For 6 point defects in crystals that contain sulfur, the change in volume per atom, maximum atomic spin moment and distance to the site's neighbours have been calculated with r2SCAN+D3(BJ), using VASP. The results are collected in the table below.

```
crystal  crystal structure                      defect  change in volume (%)  max. spin moment of an atom (μB)  mean distance to neighbours (Å)
SnSeS               P2_1/m   P-doped, cell of 24 atoms                 -1.68                               0.3                            2.592
PtS2             CdI2 type                     16.7% V                 -1.00                               1.5                            2.401
SnS2             CdI2 type  Ta-doped, cell of 27 atoms                 -0.46                               0.4                            2.482
BiSCl                 Pnma                     12.5% P                  0.30                               0.3                            2.682
MoSeS                P-6m2  Sc-doped, cell of 24 atoms                  2.22                               0.2                            2.512
GaInSeS                R3m   I-doped, cell of 32 atoms                  2.69                               0.1                            2.970
```

The change in volume per atom ranges from -1.68 % for P-doped SnSeS to 2.69 % for I-doped GaInSeS. In general, the larger the maximum atomic spin moment, the smaller the change in volume per atom, with some exceptions. One departure from the trend concerns Ta-doped SnS2 and P-doped SnSeS. With a maximum atomic spin moment of 0.4 μB, Ta-doped SnS2 lies above P-doped SnSeS at 0.3 μB, but its change in volume per atom, -0.46 %, is larger than that of P-doped SnSeS, -1.68 %.